### Calculated maximum gap near the Fermi level, distance to the site's neighbours and change in volume per atom of point defects in crystals that contain phosphorus

This table summarizes maximum gap near the Fermi level, distance to the site's neighbours and change in volume per atom of 6 point defects in crystals that contain phosphorus, as computed at the AM05 level with SIESTA.

```
crystal     crystal structure                                                              defect  max. gap near the Fermi level (eV)  mean distance to neighbours (Å)  change in volume (%)
AgPTeS                     Cc                                                            12.5% As                               0.215                             2.37                  -1.9
Li4Zn4As3P              P-43m                                          In-doped, cell of 24 atoms                               0.574                             2.68                   4.3
SrZn2P2                 P-3m1                                          Au-doped, cell of 30 atoms                               0.699                             2.55                   0.3
Ga2AsP                    R3m                                                            12.5% Si                               0.849                             2.39                   0.5
Li2ZnCdP2                 R3m  Al-doped, +2% biaxial strain in the (0001) plane, cell of 24 atoms                               1.008                             2.49                   0.1
Al3Ga2P5                  R3m                                                            16.7% Si                               1.276                             2.29                  -0.8
```

Among all entries, In-doped Li4Zn4As3P has the largest change in volume per atom at 4.3 %, while AgPTeS with 12.5% As has the smallest at -1.9 %. Crystals with a larger distance to the site's neighbours tend to have a larger change in volume per atom as well. An exception is AgPTeS with 12.5% As, whose distance to the site's neighbours of 2.37 Å exceeds that of Al3Ga2P5 with 16.7% Si (2.29 Å), yet whose change in volume per atom (-1.9 %) is smaller than that of Al3Ga2P5 with 16.7% Si (-0.8 %). Among the 3 crystals that contain zinc, the mean change in volume per atom is 1.6 %. For all others it is -0.7 %.